The table lists the ionisation energy, minimum direct gap and electron affinity of 8 films with (010) faces. All values were calculated with PBE+D3(BJ) in VASP. The structures were relaxed with a different method, PBE, before these calculations.

```
crystal	crystal structure	film	ionisation energy (eV)	minimum direct gap (eV)	electron affinity (eV)
SrMgF4(010)	Cmc2_1	22.1 Å	7.926	6.313	1.613
AlAgSeS(010)	Cc	4.2 Å	6.208	2.978	3.490
Zn3TeSeS(010)	Cm	6.1 Å	5.621	1.993	3.628
SiO2(010)	Cc	13.2 Å	6.538	1.586	4.951
Al4InAs2P3(010)	Cm	8.0 Å	5.482	1.510	4.148
Ag2S(010)	Cmcm	14.8 Å	5.451	1.224	4.227
Al2InSbP2(010)	–	12 Å, Sb at the surface	4.436	0.873	4.123
AlGa2P3(010)	Imm2	5.8 Å	5.577	0.751	5.101
```

- At one end of the minimum direct gap column stands SrMgF4(010) with 6.313 eV. At the other end stands AlGa2P3(010) with 0.751 eV.
- In most pairs of crystals, the one with the higher ionisation energy also has the larger minimum direct gap.
- Compare AlGa2P3(010) with Ag2S(010). With 5.577 eV against 5.451 eV, AlGa2P3(010) has the higher ionisation energy. Its minimum direct gap, however, is smaller, at 0.751 eV against 1.224 eV.
- The mean minimum direct gap is 1.045 eV for the 3 crystals that contain phosphorus and 2.819 eV for all others.